Screening of crystals of space group Pmm2 that contain nitrogen by minimum direct gaps

Using VASP with HSE06, we computed the minimum direct gaps for a set of 8 crystals of space group Pmm2 that contain nitrogen, listed in the table that follows. All calculations start from structures relaxed earlier with PBE. Unlike the other columns, the mean atomic mass is taken straight from the formula.

```
crystal    mean atomic mass (u)  minimum direct gap (eV)
Sc2AlGaN4                    30                    2.980
TaNb3N4                      64                    1.179
YScIn2N4                     52                    2.464
BC2N                         12                    3.062
YSc6GaN8                     34                    1.261
YSc6InN8                     37                    1.342
AlGaIn2N4                    48                    1.464
Sc3GaN4                      33                    2.333
```

Among these crystals, BC2N has the largest minimum direct gap, at 3.062 eV, while TaNb3N4 has the smallest minimum direct gap, at 1.179 eV. On the whole, the minimum direct gap and the mean atomic mass run against each other: where the minimum direct gap is larger, the mean atomic mass tends to be lower. Compare YScIn2N4 with YSc6GaN8: the minimum direct gap is larger for YScIn2N4 (2.464 eV against 1.261 eV), while the mean atomic mass is higher (52 u against 34 u).